**Table of density and volume per atom for crystals of space group P-1**

Here the calculated density and volume per atom are shown for 6 crystals of space group P-1. The values come from PET-OMat-S calculations carried out in UPET. No calculation is involved in the mean atomic mass, which is obtained from the formula.

```
crystal    density (g/cm³)  volume per atom (Å³)  mean atomic mass (u)
AgAu4               16.599                 17.92                179.15
Al2AgAu              8.621                 17.28                 89.70
ReSb4                8.259                 27.07                134.65
Fe2SbAsS2            6.620                 15.57                 62.08
Nb2Cu3O8             5.318                 12.12                 38.80
V2CuO6               3.515                 13.72                 29.05
```

As a general tendency, the volume per atom and the mean atomic mass rise together: crystals whose volume per atom is larger usually have a higher mean atomic mass. One exception is ReSb4 compared with AgAu4: its volume per atom is larger, 27.07 Å³ against 17.92 Å³, but its mean atomic mass of 134.65 u is lower than the 179.15 u of AgAu4. Looking at the volume per atom column, ReSb4 comes out on top with 27.07 Å³ and Nb2Cu3O8 at the bottom with 12.12 Å³.